**Density, formation energy and mean nearest-neighbour distance in a set of crystals of space group I4mm**

The table lists 8 crystals of space group I4mm with their density, formation energy and mean nearest-neighbour distance, calculated with PBEsol in VASP 6.6.1. The mean atomic mass was obtained from the chemical formula rather than from the calculations.

| crystal | density (g/cm³) | formation energy (eV/atom) | mean nearest-neighbour distance (Å) | mean atomic mass (u) |
|---|---|---|---|---|
| Fe8PbSbAs2 | 8.991 | 0.10 | 2.451 | 77.1 |
| InNiAg | 9.919 | 0.01 | 2.653 | 93.8 |
| In2Ni3Pd | 9.478 | -0.13 | 2.540 | 85.4 |
| GeSn4Te3S2 | 6.020 | -0.27 | 2.847 | 99.4 |
| TiW2Si5Ge | 8.422 | -0.44 | 2.620 | 69.8 |
| Ca4SbAs | 3.457 | -0.92 | 3.054 | 59.5 |
| Rb2SnI5Cl | 4.376 | -1.13 | 3.016 | 106.6 |
| Sr3TiMoO7 | 5.527 | -2.92 | 2.106 | 43.2 |

Among these crystals, Sr3TiMoO7 has the lowest formation energy, -2.92 eV/atom, while that of Fe8PbSbAs2 is highest, 0.10 eV/atom. The density and the formation energy tend to rise together: a higher density usually means a higher formation energy. The tendency does not hold for Sr3TiMoO7 and Ca4SbAs. Although Sr3TiMoO7 has the higher density, 5.527 g/cm³ compared with 3.457 g/cm³, its formation energy of -2.92 eV/atom is lower than the -0.92 eV/atom of Ca4SbAs.